Results for crystals that contain molybdenum: maximum zone-centre phonon frequency without LO shift and mean nearest-neighbour distance

The maximum zone-centre phonon frequency without LO shift and mean nearest-neighbour distance of 9 crystals that contain molybdenum were computed at the PBEsol level with the unnamed plane-wave code. The table below gives the results.

```
crystal            max. phonon at Γ, no LO shift (cm⁻¹)  mean nearest-neighbour distance (Å)
TiMoC (I4_1md)                                    712.8                                2.032
HfMo3N4 (I4/mmm)                                  593.3                                2.150
Ti8Mo4CN3 (P-3m1)                                 653.9                                2.262
TaMoCS (P3m1)                                     585.7                                2.287
ZrTiMoC (P6_3mc)                                  664.1                                2.324
VMo (CsCl type)                                   299.4                                2.630
Rh5Mo (P-62m)                                     252.0                                2.663
TaRhWMo (F-43m)                                   221.4                                2.722
InMo3 (P4/mmm)                                    269.5                                2.733
```

In general, the mean nearest-neighbour distance was smaller where the maximum zone-centre phonon frequency without LO shift was higher. ZrTiMoC and HfMo3N4 went against this tendency. ZrTiMoC had the higher maximum zone-centre phonon frequency without LO shift (664.1 cm⁻¹ against 593.3 cm⁻¹), yet its mean nearest-neighbour distance (2.324 Å) was larger than that of HfMo3N4 (2.150 Å). The mean maximum zone-centre phonon frequency without LO shift was 654.1 cm⁻¹ for the 4 crystals that contain carbon and 327.1 cm⁻¹ for all other entries. The highest maximum zone-centre phonon frequency without LO shift in the table belonged to TiMoC (712.8 cm⁻¹), the lowest to TaRhWMo (221.4 cm⁻¹). These calculations did not show whether all of these crystals can be made, and some exist only on paper.